Table of band gaps for crystals that contain lithium

The following table contains calculated band gaps for 18 crystals that contain lithium. The calculations were done with LDA in ABINIT 10.8.3. I took the geometries from a prior relaxation with r2SCAN. Unlike the other columns, the mean atomic mass was not calculated but obtained from the formula.

| crystal | band gap (eV) | mean atomic mass (u) |
|---|---|---|
| LiInO2 (R-3m) | 2.3 | 38.44 |
| Li2W2O7 (P-1) | 3.5 | 44.87 |
| Li2GaBiO4 (P-3m1) | 0.9 | 44.57 |
| Li2HN (R3m) | 2.7 | 7.22 |
| Li3BrO (Pm-3m) | 4.2 | 23.34 |
| LiBO2 (P2_1/c) | 5.6 | 12.44 |
| LiTaO3 (R3c) | 3.8 | 47.18 |
| Li4GeCO6 (C2) | 4.2 | 17.37 |
| Li2SnN2 (P-3m1) | 2.1 | 32.12 |
| Li2AgBi (F-43m) | 0.0 | 82.68 |
| Li2TiN2 (P-3m1) | 0.8 | 17.95 |
| Li3ClO (Pm-3m) | 4.7 | 14.45 |
| Li6BrClO2 (P4/mmm) | 4.4 | 18.90 |
| Li2HfN2 (P-3m1) | 1.8 | 44.08 |
| LiPt2Sn (P6_3/mmc) | 0.0 | 128.95 |
| Li2GaInS4 (I-42m) | 1.8 | 40.83 |
| Li4Ag2BiSb (P-4m2) | 0.0 | 71.78 |
| K3LiO2 (Pn-3m) | 1.5 | 26.04 |

In general, the mean atomic mass is lower where the band gap is larger, though not in every case. This does not hold for LiTaO3 and Li2TiN2. Although the band gap of LiTaO3 is larger (3.8 eV compared with 0.8 eV), its mean atomic mass of 47.18 u is higher than the 17.95 u of Li2TiN2. The 3 crystals that contain bismuth have a mean band gap of 0.3 eV, compared with 2.9 eV for the others.